Values of Young's modulus and density of states near the Fermi level are given for 12 crystals that contain tungsten. All were calculated with PBEsol in VASP 6.6.1.

```
crystal  structure  Young's modulus (GPa)  DOS within 0.2 eV of the Fermi level (states/eV per atom)
TaWCN         Pmm2                 658.57                                                      0.085
HfWC2       P4/mmm                 522.95                                                      0.349
TaW3         Fm-3m                 344.75                                                      0.388
Hf2WCN2       P3m1                 458.24                                                      0.497
WMo           Cmmm                 362.52                                                      0.534
WPb2        P6_222                 102.74                                                      0.627
Al5RhW2     P4/mmm                 199.28                                                      0.640
AgW3          Immm                 243.46                                                      0.654
Cu7W         Fm-3m                 160.42                                                      1.027
Ti2TaW3       P3m1                 213.92                                                      1.067
WSi      CsCl type                 178.75                                                      1.076
Au7W         Fm-3m                  62.11                                                      1.167
```

Across the table, the Young's modulus ranges from 62.11 GPa for Au7W to 658.57 GPa for TaWCN. Where the density of states near the Fermi level is higher, the Young's modulus is mostly lower.

An exception is Ti2TaW3: its density of states near the Fermi level is higher than that of WPb2 (1.067 states/eV per atom against 0.627 states/eV per atom), but its Young's modulus is higher (213.92 GPa against 102.74 GPa). For the 3 entries that contain carbon, the mean Young's modulus is 546.59 GPa, compared with 207.55 GPa for all other entries.